### Calculated density of states near the Fermi level and formation energy: crystals that contain silicon

Here 13 crystals that contain silicon are listed with density of states near the Fermi level and formation energy. These values were calculated in VASP 6.6.1 with r2SCAN. Mean atomic masses come from the chemical formula alone.

```
crystal       structure  DOS within 0.2 eV of the Fermi level (states/eV per atom)  formation energy (eV/atom)  mean atomic mass (u)
Si3Ge2PbC2         P3m1                                                        0.1                        0.22                    58
Si5Ge2C3           P3m1                                                        0.2                        0.26                    32
HfSi2SnC2          Imm2                                                        0.2                       -0.03                    63
Pt2SiGe          Pmn2_1                                                        0.2                       -0.58                   123
HfPtSi2          Pmn2_1                                                        0.3                       -0.63                   107
IrRuSiGe           P4mm                                                        0.4                       -0.28                    99
Ni3Pt2Si3Ge2       P3m1                                                        0.4                       -0.08                    80
CoNiPtSi3           R3m                                                        0.5                       -0.33                    66
LaCoSi2            Cmcm                                                        0.6                       -0.70                    64
Hf3Si2           P4/mbm                                                        0.6                       -0.84                   118
Ni2Ir3RuSi3        P3m1                                                        0.6                       -0.19                    98
NiSiGe         P6_3/mmc                                                        0.8                        0.48                    53
HfVSi2             R-3m                                                        0.8                       -0.33                    71
```

In most pairs of crystals, the one with the higher formation energy has the lower mean atomic mass. Compare IrRuSiGe with LaCoSi2. The formation energy of IrRuSiGe is higher: -0.28 eV/atom against -0.70 eV/atom. The mean atomic mass of IrRuSiGe is higher: 99 u against 64 u. The formation energy ranges from -0.84 eV/atom for Hf3Si2 to 0.48 eV/atom for NiSiGe.